The table below gives the calculated bulk modulus and mean nearest-neighbour distance of 10 crystals of space group Cmm2, obtained with PET-OMat-S in UPET.

\begin{tabular}{lrr}
\hline
crystal & bulk modulus (GPa) & mean nearest-neighbour distance (Å) \\
\hline
Hf2NbVO8 & 201.1 & 2.0321 \\
Zr2NbVO8 & 189.1 & 2.0355 \\
Y3ZnTlAs2P2 & 37.2 & 2.6667 \\
W2SiGeO8 & 223.9 & 1.8877 \\
ZrFe3Mo3Ge6 & 158.0 & 2.6089 \\
TiIrRu2O8 & 238.8 & 1.9685 \\
HfTi2NbO8 & 203.3 & 2.0002 \\
Si5Sn3 & 60.2 & 2.4937 \\
IrRuW2O8 & 236.4 & 1.9893 \\
Mn3Fe5 & 158.3 & 2.4317 \\
\hline
\end{tabular}

At the top end, TiIrRu2O8 reaches a bulk modulus of 238.8 GPa, and at the bottom end Y3ZnTlAs2P2 has 37.2 GPa. In most cases a crystal with a higher bulk modulus has a smaller mean nearest-neighbour distance. The tendency does not hold for ZrFe3Mo3Ge6 against Si5Sn3: the bulk modulus is higher for ZrFe3Mo3Ge6 (158.0 GPa against 60.2 GPa), whereas its mean nearest-neighbour distance is larger (2.6089 Å against 2.4937 Å).